For this report I calculated the effective hole mass and band gap of 8 crystals that contain boron with PBE, using VASP 6.6.1, and the results are collected in the table.

```
crystal	structure	hole mass (mₑ)	band gap (eV)
LaSc2BO6	R32	1.7	3.4
AlB3N4	P3m1	1.0	3.6
YSc4B2N7	Cm	0.9	0.8
Al4BP5	Cm	0.3	1.2
AlB4Sb2As3	Imm2	0.3	0.5
Al2B2AsP3	Amm2	0.3	0.4
GaB3Sb2P2	R3m	0.2	0.5
B4Sb3As	P-4m2	0.2	0.7
```

I found the largest band gap for AlB3N4, at 3.6 eV, while the smallest belongs to Al2B2AsP3, at 0.4 eV. As far as I can see, the effective hole mass tends to be larger where the band gap is larger, with some exceptions. I noticed at least one case that does not fit. With 0.7 eV, the band gap of B4Sb3As is larger than the 0.4 eV of Al2B2AsP3, but the effective hole mass of B4Sb3As is smaller, at 0.2 mₑ against 0.3 mₑ. If I only take the 3 crystals that contain arsenic, the mean band gap is 0.5 eV. The other crystals give a mean of 1.9 eV.